The table below gives the distance to the site's neighbours and change in volume per atom of 6 point defects in crystals that contain cobalt, as calculated with MACE-MPA-0 in MACE.

```
crystal   crystal structure                      defect  mean distance to neighbours (Å)  change in volume (%)
CaCo2As2             I4/mmm                      10% Ge                            2.342                -0.739
Al7Co                 P-6m2  Ni-doped, cell of 32 atoms                            2.447                 0.249
Fe5Co                  Cmmm                    11.1% Ni                            2.489                 0.024
AlFeCo2              P4/mmm                    12.5% Ge                            2.495                -0.044
Co5Pd                P4/mmm                       5% Cu                            2.537                 0.400
CoSb3                  Im-3                    12.5% Ni                            2.577                 0.443
```

- Of all crystals listed, CoSb3 with 12.5% Ni has the largest change in volume per atom, at 0.443 %, and CaCo2As2 with 10% Ge the smallest, at -0.739 %.
- A tendency can be seen for the distance to the site's neighbours to be larger where the change in volume per atom is larger.
- An exception is seen with Ni-doped Al7Co and AlFeCo2 with 12.5% Ge: Ni-doped Al7Co has the larger change in volume per atom (0.249 % against -0.044 %), yet its distance to the site's neighbours (2.447 Å) is smaller than that of AlFeCo2 with 12.5% Ge (2.495 Å).